The values in this table come from RPBE calculations in GPAW and cover the density of states near the Fermi level and Fermi velocity of 11 crystals that contain palladium. Before these calculations, we relax all crystal structures with PBEsol.

```
crystal	DOS within 0.2 eV of the Fermi level (states/eV per atom)	mean Fermi velocity (×10⁵ m/s)
MnCoNiPd (Pmm2)	0.76	2.98
NiPdPtRu (Pmmm)	1.50	3.03
FeNiPdPt (Pmmm)	0.81	3.29
MnNiPdPt (Pmmm)	0.87	3.37
CoPd (WC type)	0.99	3.42
FeCoNiPd (Pmmm)	0.67	3.53
FePd (P4/mmm)	0.61	4.85
PdTe (NiAs type)	0.49	6.05
NiPdSiGe (P4mm)	0.30	6.32
PdPtSnSb (P3m1)	0.44	7.11
PdBi (NiAs type)	0.47	8.64
```

Of all entries, NiPdPtRu reaches the highest density of states near the Fermi level (1.50 states/eV per atom), while NiPdSiGe shows the lowest (0.30 states/eV per atom). Crystals with a higher density of states near the Fermi level mostly have a lower Fermi velocity. Counter to this tendency, the Fermi velocity of CoPd (3.42 ×10⁵ m/s) is higher than that of MnCoNiPd (2.98 ×10⁵ m/s), even though the density of states near the Fermi level of CoPd is higher (0.99 states/eV per atom vs 0.76 states/eV per atom). Another exception involves PdBi and NiPdSiGe. The density of states near the Fermi level of PdBi is higher than that of NiPdSiGe, at 0.47 states/eV per atom versus 0.30 states/eV per atom, but its Fermi velocity of 8.64 ×10⁵ m/s is higher than the 6.32 ×10⁵ m/s of NiPdSiGe.